Calculations with PBEsol in Quantum ESPRESSO supply the density and density of states near the Fermi level of 7 crystals of space group P4/mmm, which the following table sets side by side.

| crystal | density (g/cm³) | DOS within 0.2 eV of the Fermi level (states/eV per atom) |
|---|---|---|
| Ru2SiGe | 9.743 | 0.15 |
| RbLiAu2 | 9.322 | 0.21 |
| Al4Ni3Pt | 8.034 | 0.41 |
| TiNbC2 | 6.513 | 0.32 |
| V2GaAgO6 | 5.948 | 0.31 |
| LiNiO2 | 5.267 | 0.68 |
| Al5Cu | 3.627 | 0.40 |

Between Al5Cu, at 3.627 g/cm³, and Ru2SiGe, at 9.743 g/cm³, lie the densities of all the other crystals. Where the density of states near the Fermi level is higher, the density tends to be lower. Compare Al4Ni3Pt with V2GaAgO6. The density of states near the Fermi level is higher for Al4Ni3Pt, 0.41 states/eV per atom against 0.31 states/eV per atom, and still the density of Al4Ni3Pt is higher: 8.034 g/cm³ against 5.948 g/cm³.